This table gives calculated values, not measured ones: the density of states near the Fermi level, band gap and mean nearest-neighbour distance of 7 crystals of space group R3m, obtained with optPBE-vdW in VASP 6.6.1.

```
crystal	DOS within 0.2 eV of the Fermi level (states/eV per atom)	band gap (eV)	mean nearest-neighbour distance (Å)
TaS2	0.8	0.00	2.493
SnSe2	0.4	0.00	2.861
NbO2	0.8	0.00	2.089
ZnInBiTe	0.1	0.00	2.804
NbTe2	1.0	0.00	2.828
NbSe2	1.0	0.00	2.628
Ga2TeSe2	0.3	0.00	2.675
```

We find no clear link between the mean nearest-neighbour distance and the density of states near the Fermi level in this set. The largest mean nearest-neighbour distance belongs to SnSe2 (2.861 Å), the smallest to NbO2 (2.089 Å).